### Calculation record: change in volume per atom and distance to the site's neighbours of point defects in crystals that contain silver

This table contains 8 point defects in crystals that contain silver. For each, the change in volume per atom and distance to the site's neighbours were calculated with PBEsol in GPAW.

```
crystal      crystal structure                      defect  change in volume (%)  mean distance to neighbours (Å)
Li2InAg                  F-43m  Ni-doped, cell of 32 atoms                −2.014                           2.6772
Ag                         fcc                    12.5% Pd                −1.853                           2.8466
Li4CuAgBi2                 R3m                    12.5% Sn                −1.581                           2.9684
Lu2TlAg                Heusler                      25% Au                −0.193                           3.0864
InAgSe2                  I-42d                    12.5% Zn                −0.002                           2.4873
Al3Cu3AgPt5               P2/m                      20% Au                 1.780                           2.7540
LiAg3I4                  P-43m  Cd-doped, cell of 32 atoms                 1.958                           3.0030
Ag2O                     Pn-3m   P-doped, cell of 24 atoms                 4.365                           2.2734
```

In the table, the change in volume per atom of P-doped Ag2O (4.365 %) is the largest, and that of Ni-doped Li2InAg (−2.014 %) the smallest. Ordering the crystals by distance to the site's neighbours gives no recognisable order in the change in volume per atom.